### Table of volume per atom, bulk modulus and transverse speed of sound: crystals of space group C2

This table holds calculated volume per atom, bulk modulus and transverse speed of sound for 9 crystals of space group C2. The calculations were done in UPET at the PET-MAD-S 1.6 level. The mean atomic mass column needs no calculation, since it follows from the formula alone.

| crystal | volume per atom (Å³) | bulk modulus (GPa) | transverse speed of sound (km/s) | mean atomic mass (u) |
|---|---|---|---|---|
| ZnCu3SiSn3P8 | 20.56 | 75.69 | 2.473 | 56 |
| TaNb3P4 | 15.92 | 170.02 | 3.586 | 73 |
| Si3Ge5Pb2 | 24.98 | 61.10 | 2.483 | 86 |
| Nb4As3P | 17.16 | 159.36 | 3.449 | 78 |
| Ta2Nb2P3N | 14.65 | 203.59 | 3.729 | 82 |
| Cd4Ge3SnAs8 | 26.03 | 59.06 | 2.231 | 87 |
| In2Ag2TeS3 | 26.59 | 48.54 | 1.542 | 84 |
| Ta2Nb2PN3 | 12.15 | 267.28 | 4.039 | 78 |
| Ta4As3P | 16.90 | 162.04 | 2.848 | 122 |

The highest bulk modulus in the table belongs to Ta2Nb2PN3, at 267.28 GPa. The lowest belongs to In2Ag2TeS3, at 48.54 GPa. Sorted by bulk modulus, the crystals stand in exactly the reverse order of their sorting by volume per atom, with no exception.